# Computed bulk modulus, volume per atom, transverse speed of sound and shear modulus for crystals of three elements

Listed below are 17 crystals of three elements together with their bulk modulus, volume per atom, transverse speed of sound and shear modulus, as calculated with MACE-MPA-0 using MACE.

```
crystal,bulk modulus (GPa),volume per atom (Å³),transverse speed of sound (km/s),shear modulus (GPa)
Mg2NiO3 (Immm),156.93,9.611,4.77,101.69
Ti2NbN3 (Cmmm),266.33,10.018,4.55,131.90
TaCrH (Amm2),200.93,10.584,2.58,81.45
ZnGeO3 (C2/m),136.32,11.027,2.89,46.56
FeCo2Ni2 (C2/m),187.45,11.130,3.18,88.02
TiAlNi4 (F-43m),162.94,12.322,3.15,69.07
ZnCd2O3 (C2/m),134.87,12.452,2.52,47.90
YTaO4 (P2_1/c),178.60,13.477,3.53,85.21
ZrAlFe4 (Pmma),154.62,13.573,3.09,66.57
GdCo3Ni2 (Cmmm),156.16,13.861,2.65,63.17
TaRuS4 (P2_1/c),144.57,16.807,3.00,60.94
Si9SnC2 (P3),66.99,17.547,3.34,34.83
SrPdPt4 (P-6m2),148.32,19.079,2.04,58.82
NiRuBi2 (P-3m1),96.72,20.171,1.74,36.14
CdPb2S3 (P-3m1),56.31,24.793,1.70,20.00
TlCuSe2 (P-4m2),42.30,26.648,1.29,11.03
Sn4Se7S (R3m),34.13,27.444,1.91,19.50
```

A crystal with a higher bulk modulus usually also has a higher shear modulus, with some exceptions. The trend does not hold for TaCrH and Mg2NiO3. Although the bulk modulus of TaCrH is higher, at 200.93 GPa compared with 156.93 GPa, its shear modulus is lower: 81.45 GPa against 101.69 GPa.